Below are surface energy, mean nearest-neighbour distance and band gap of 12 films with (110) faces. All values come from RPBE calculations in SIESTA.

| crystal | crystal structure | film | surface energy (J/m²) | mean nearest-neighbour distance (Å) | band gap (eV) |
|---|---|---|---|---|---|
| ZrSiO4(110) | I4_1/amd | 7.0 Å | 1.028 | 1.748 | 3.953 |
| SrHg(110) | CsCl type | 11.4 Å | 0.697 | 3.338 | 0.000 |
| TiO2(110) | rutile | 9.9 Å | 0.598 | 1.911 | 1.295 |
| AlN(110) | zinc blende | 9.3 Å | 2.272 | 1.866 | 2.680 |
| Sn4PbTe5(110) | I4/mmm | 9.7 Å | 0.135 | 3.189 | 0.555 |
| LuN(110) | rock salt | 10.1 Å | 2.362 | 2.257 | 0.487 |
| AgAu(110) | P4/mmm | 10.3 Å | 0.874 | 2.937 | 0.000 |
| BSb(110) | zinc blende | 9.2 Å | 1.074 | 2.279 | 0.346 |
| SiGeO4(110) | I4_1md | 4.3 Å | 0.573 | 1.773 | 2.757 |
| KNaAu2(110) | P4/mmm | 5.3 Å | 0.256 | 3.146 | 0.218 |
| CrAu4(110) | I4/m | 4.6 Å | 1.056 | 2.797 | 0.000 |
| WMoSi4(110) | C2/m | 8.9 Å | 2.094 | 2.571 | 0.000 |

Separating the 3 crystals that contain oxygen gives a mean band gap of 2.668 eV for them and 0.476 eV for the rest. In most cases, the band gap decreases as the mean nearest-neighbour distance increases. One exception is Sn4PbTe5(110) compared with WMoSi4(110): its mean nearest-neighbour distance is larger (3.189 Å against 2.571 Å), but its band gap is larger (0.555 eV against 0.000 eV).